## Worked example: density, volume per atom and maximum atomic spin moment for crystals that contain zinc

The density, volume per atom and maximum atomic spin moment of 7 crystals that contain zinc are given below. These values come from calculations with PBEsol in VASP 6.6.1. One column is not a calculated result. The mean atomic mass follows from the formula of each crystal.

```
crystal     structure  density (g/cm³)  mean atomic mass (u)  volume per atom (Å³)  max. spin moment of an atom (μB)
Mn3Zn2O5       I4/mmm            6.091                    38                  10.2                               4.3
MnZnCdTe3        Imm2            5.541                   103                  30.7                               4.2
MnZnCd2Te4         Cm            5.631                   107                  31.5                               4.2
Mn3Zn2Au         Cmmm            9.874                    82                  13.8                               3.3
Pr2ZnO4        I4/mmm            7.353                    59                  13.3                               1.8
Mg2ZnNiO4          Pm            4.225                    30                  11.6                               1.5
LaZnCo4         P-6m2            8.543                    73                  14.3                               1.3
```

There is a general trend between the mean atomic mass and the volume per atom. It is not strict, but a higher mean atomic mass mostly means a larger volume per atom. An exception to the trend: Mn3Zn2O5 has a higher mean atomic mass than Mg2ZnNiO4 (38 u against 30 u), but a smaller volume per atom (10.2 Å³ against 11.6 Å³). For MnZnCd2Te4 the volume per atom is 31.5 Å³, the largest value in the table. For Mn3Zn2O5 it is 10.2 Å³, the smallest value.